Calculated volume per atom, longitudinal speed of sound and shear modulus for crystals that contain scandium

This table collects calculated volume per atom, longitudinal speed of sound and shear modulus for 17 crystals that contain scandium. The method throughout is PBEsol, and the program is VASP 6.6.1.

| crystal | volume per atom (Å³) | longitudinal speed of sound (km/s) | shear modulus (GPa) |
|---|---|---|---|
| Sc3AlN4 (C2/m) | 10.52 | 9.985 | 157 |
| YScAl2N4 (R-3m) | 10.52 | 8.936 | 128 |
| Sc3InN4 (P4/mmm) | 11.57 | 8.415 | 139 |
| Y2Sc4InN7 (I4mm) | 12.37 | 8.059 | 128 |
| Sc2InN3 (Immm) | 11.67 | 7.950 | 127 |
| Sc3AlO (Pm-3m) | 16.37 | 7.543 | 71 |
| Sc3GaC (Pm-3m) | 17.45 | 7.451 | 91 |
| Sc3MnS4 (Pm-3m) | 16.87 | 6.701 | 55 |
| ScAl2In3N6 (P31m) | 13.48 | 6.695 | 64 |
| Y2ScGaN4 (P-42m) | 15.17 | 6.057 | 32 |
| ScPdSi (Pnma) | 16.12 | 5.939 | 59 |
| Sc2ZnPd (Heusler) | 17.75 | 5.089 | 41 |
| ScAgS2 (P3m1) | 20.08 | 4.898 | 21 |
| ScPdSn (half-Heusler) | 21.09 | 4.627 | 35 |
| MgSc4ZnSe8 (F-43m) | 23.79 | 4.583 | 22 |
| ScAlIn2 (P4/mmm) | 20.25 | 4.494 | 39 |
| YSc3Ni4Bi4 (P-43m) | 20.13 | 4.434 | 58 |

A similar volume per atom does not guarantee a similar longitudinal speed of sound. For Sc3GaC and Sc2ZnPd the volume per atom is 17.45 Å³ and 17.75 Å³, while the longitudinal speed of sound is 7.451 km/s and 5.089 km/s. The volume per atom and the longitudinal speed of sound tend to run in opposite directions here. Where the volume per atom is larger, the longitudinal speed of sound is mostly lower. Sc3AlO and ScAl2In3N6 show an exception. The volume per atom is larger for Sc3AlO (16.37 Å³, against 13.48 Å³ for ScAl2In3N6), yet the longitudinal speed of sound of Sc3AlO is higher: 7.543 km/s against 6.695 km/s. Comparing Sc3GaC with Y2ScGaN4 gives one more exception: Sc3GaC has a larger volume per atom, 17.45 Å³ against 15.17 Å³, yet a higher longitudinal speed of sound, 7.451 km/s against 6.057 km/s. Of the crystals listed, 7 contain nitrogen. Their mean volume per atom is 12.19 Å³, while that of the others is 18.99 Å³.